We calculated the Debye temperature, formation energy and Young's modulus of 17 crystals of space group R3m that contain selenium. The method was PET-OMat-S, and the program was UPET 0.3.1. The results fill the table below.

| crystal | elastic Debye temperature (K) | formation energy (eV/atom) | Young's modulus (GPa) |
|---|---|---|---|
| CdPb4Te4Se | 116.9 | −0.41 | 26 |
| Rb4MoSe3S | 135.2 | −0.84 | 16 |
| Mg2Hg6Te6SeS | 146.0 | −0.35 | 35 |
| MgHg4Te2Se3 | 148.4 | −0.35 | 36 |
| ZnPbSeS | 171.2 | −0.56 | 37 |
| BeCd4Te4Se | 175.0 | −0.42 | 40 |
| MgCuSe2 | 179.7 | −0.60 | 28 |
| Cd5Hg3SeS7 | 193.2 | −0.45 | 46 |
| Mg6CdTe4Se3 | 197.7 | −0.95 | 35 |
| Mg3Hg2Se3S2 | 203.9 | −0.83 | 43 |
| Lu3AsSe3 | 206.4 | −1.47 | 68 |
| MgSnTeSe | 214.2 | −0.66 | 52 |
| Zn5Te4Se | 215.2 | −0.51 | 54 |
| VCu3Se3S | 247.4 | −0.52 | 54 |
| TaCu3SeS3 | 250.9 | −0.61 | 58 |
| Mg4SnTeSe4 | 306.9 | −0.98 | 82 |
| MgAl4As4Se | 351.6 | −0.61 | 84 |

There is a clear trend. A higher Debye temperature tends to come with a higher Young's modulus. A few crystals may break it. Not every crystal fits. MgCuSe2 has a higher Debye temperature than MgHg4Te2Se3, 179.7 K against 148.4 K. Yet its Young's modulus is lower, 28 GPa against 36 GPa. The Debye temperature ranges from 116.9 K for CdPb4Te4Se up to 351.6 K for MgAl4As4Se.